Calculations with PBE in the unnamed code were made for 9 crystals of space group C2/m that contain oxygen, and the minimum direct gap, transverse speed of sound, bulk modulus and Poisson's ratio obtained from them are listed below.

```
crystal   minimum direct gap (eV)  transverse speed of sound (km/s)  bulk modulus (GPa)  Poisson's ratio
InCu7O4                      0.67                               1.2                  80            0.451
Li7InO4                      1.31                               2.1                  40            0.379
ZnGeO3                       1.35                               3.0                 140            0.337
V2Cd2O7                      2.67                               2.4                  82            0.355
Mg4Zn3O7                     2.73                               4.3                 156            0.261
Y2O3                         4.23                               3.4                 142            0.307
ZrHfO4                       4.33                               2.6                 176            0.385
MgSiO3                       4.76                               4.9                 116            0.227
Y2Si2O7                      4.87                               3.9                 138            0.311
```

The transverse speed of sound and the minimum direct gap went largely together: a higher transverse speed of sound usually came with a larger minimum direct gap. An exception was found in Mg4Zn3O7 and ZrHfO4. Although the transverse speed of sound was higher for Mg4Zn3O7 (4.3 km/s) than for ZrHfO4 (2.6 km/s), the minimum direct gap of Mg4Zn3O7 was smaller: 2.73 eV against 4.33 eV. Among the crystals of the table, Y2Si2O7 had the largest minimum direct gap, at 4.87 eV, and InCu7O4 the smallest, at 0.67 eV.